Crystals of space group I-42m: mean nearest-neighbour distance and band gap

This table contains 15 crystals of space group I-42m with their mean nearest-neighbour distance and band gap, calculated with AM05 in VASP.

| crystal | mean nearest-neighbour distance (Å) | band gap (eV) |
|---|---|---|
| Cu3SbS4 | 2.2927 | 0.00 |
| Cu2HgSnS4 | 2.3430 | 0.00 |
| CdCu2GeSe4 | 2.4297 | 0.00 |
| ZnCu2GeSe4 | 2.3958 | 0.00 |
| ZnCu2SiTe4 | 2.5550 | 0.25 |
| Zn2GaCuTe4 | 2.5882 | 0.71 |
| Zn2InCuS4 | 2.3211 | 0.86 |
| Zn2GaCuS4 | 2.2949 | 1.36 |
| Mg2AlCuSe4 | 2.4532 | 1.43 |
| CaTi2PbO6 | 2.0708 | 1.85 |
| LuScAl2O6 | 1.9230 | 3.08 |
| CaZr2PbO6 | 2.1779 | 3.32 |
| BaSrZr2O6 | 2.2140 | 3.52 |
| LuYAl2O6 | 1.9491 | 3.78 |
| LaLuAl2O6 | 1.9830 | 3.86 |

Mean nearest-neighbour distance ranges from 1.9230 Å for LuScAl2O6 to 2.5882 Å for Zn2GaCuTe4. In most cases, the larger the mean nearest-neighbour distance, the smaller the band gap. The tendency does not hold for Mg2AlCuSe4 compared with Cu3SbS4. Although Mg2AlCuSe4 has the larger mean nearest-neighbour distance (2.4532 Å, against 2.2927 Å for Cu3SbS4), its band gap of 1.43 eV is larger than the 0.00 eV of Cu3SbS4.